Summary of band gaps for crystals of space group C2

The following table contains calculated values of the band gaps for 13 crystals of space group C2. The calculations were performed in Quantum ESPRESSO with PBE. Structural relaxation was carried out in advance with PBEsol, not with the method used for the values reported here. The mean atomic mass is not a calculated result. It follows directly from the chemical formula.

| crystal | mean atomic mass (u) | band gap (eV) |
|---|---|---|
| Zr3HfSi6Ge2 | 63.83 | 0.0 |
| Hf2Si3Ge | 85.64 | 0.0 |
| ZrHfTi2O8 | 41.12 | 2.6 |
| LaYNb2O8 | 45.13 | 3.6 |
| AuAsP2S7 | 50.75 | 0.9 |
| ZrHfSn2Se8 | 94.91 | 0.9 |
| AuAsP2O7 | 40.53 | 2.1 |
| AuAsP2Se7 | 80.60 | 0.5 |
| AlGaP2O8 | 23.89 | 5.0 |
| Mg3ZnSi4O12 | 22.13 | 4.3 |
| Ti2Si3Ge | 42.10 | 0.0 |
| Ta2FeCuO7 | 53.93 | 0.0 |
| Zr3Hf3O2 | 105.14 | 0.0 |

Substituting one element by its heavier group neighbours lowers the band gap step by step (AuAsP2O7 2.1 eV, AuAsP2S7 0.9 eV, AuAsP2Se7 0.5 eV). A tendency is apparent: where the band gap is larger, the mean atomic mass is usually lower. One exception is ZrHfSn2Se8, compared with Ti2Si3Ge. Although the band gap of ZrHfSn2Se8 is larger (0.9 eV against 0.0 eV), its mean atomic mass (94.91 u) is higher than that of Ti2Si3Ge (42.10 u). Calculations of this kind do not establish whether all of these crystals can be made, and some of them exist only on paper.